Summary: static permittivity, maximum zone-centre phonon frequency without LO shift and refractive index of crystals that contain oxygen

The table lists the static permittivity, maximum zone-centre phonon frequency without LO shift and refractive index of 8 crystals that contain oxygen, which I calculated with PBE in VASP.

```json
[
  {"crystal": "Ca4P2O", "structure": "I4/mmm", "static relative permittivity": 32.04, "max. phonon at Γ, no LO shift (cm⁻¹)": 442.43, "long-wavelength refractive index": 2.739},
  {"crystal": "KYO2", "structure": "R-3m", "static relative permittivity": 15.32, "max. phonon at Γ, no LO shift (cm⁻¹)": 458.66, "long-wavelength refractive index": 1.886},
  {"crystal": "SrSb2O6", "structure": "P-31m", "static relative permittivity": 9.48, "max. phonon at Γ, no LO shift (cm⁻¹)": 629.31, "long-wavelength refractive index": 1.860},
  {"crystal": "ZrO2", "structure": "Pbcn", "static relative permittivity": 29.21, "max. phonon at Γ, no LO shift (cm⁻¹)": 742.00, "long-wavelength refractive index": 2.254},
  {"crystal": "HfTiO4", "structure": "P2_1/m", "static relative permittivity": 21.41, "max. phonon at Γ, no LO shift (cm⁻¹)": 840.53, "long-wavelength refractive index": 2.282},
  {"crystal": "LiO", "structure": "P-62m", "static relative permittivity": 9.61, "max. phonon at Γ, no LO shift (cm⁻¹)": 861.29, "long-wavelength refractive index": 1.694},
  {"crystal": "CsClO4", "structure": "F-43m", "static relative permittivity": 5.61, "max. phonon at Γ, no LO shift (cm⁻¹)": 1012.97, "long-wavelength refractive index": 1.446},
  {"crystal": "CaCO3", "structure": "Ama2", "static relative permittivity": 8.39, "max. phonon at Γ, no LO shift (cm⁻¹)": 1509.42, "long-wavelength refractive index": 1.650}
]
```

Most crystals with a higher static permittivity also have a higher refractive index. An exception to this tendency: ZrO2 has a static permittivity of 29.21, above the 21.41 of HfTiO4, but its refractive index (2.254) is lower than that of HfTiO4 (2.282). Of all entries, Ca4P2O shows the highest static permittivity, at 32.04, while the lowest static permittivity belongs to CsClO4, at 5.61.